# A table of volume per atom and band gap for crystals that contain lithium

The table below lists the volume per atom and band gap of 6 crystals that contain lithium, all calculated with PBEsol+D3(BJ) in VASP.

```json
[
  {"crystal": "LiBeP (P4/nmm)", "volume per atom (Å³)": 12.091, "band gap (eV)": 1.03},
  {"crystal": "LiBeAs (P4/nmm)", "volume per atom (Å³)": 13.408, "band gap (eV)": 0.91},
  {"crystal": "LiAlSi (half-Heusler)", "volume per atom (Å³)": 16.520, "band gap (eV)": 0.00},
  {"crystal": "Li2AuSn (F-43m)", "volume per atom (Å³)": 15.867, "band gap (eV)": 0.00},
  {"crystal": "LiAlSe2 (R3m)", "volume per atom (Å³)": 21.796, "band gap (eV)": 0.89},
  {"crystal": "LiHO (P4/nmm)", "volume per atom (Å³)": 7.948, "band gap (eV)": 4.33}
]
```

The table shows an opposing tendency: a larger volume per atom usually goes with a smaller band gap. Compare LiAlSe2 with Li2AuSn. The volume per atom is larger for LiAlSe2, 21.796 Å³ against 15.867 Å³, and still the band gap of LiAlSe2 is larger: 0.89 eV against 0.00 eV. Between LiHO, at 7.948 Å³, and LiAlSe2, at 21.796 Å³, lie the volumes per atom of all the other crystals.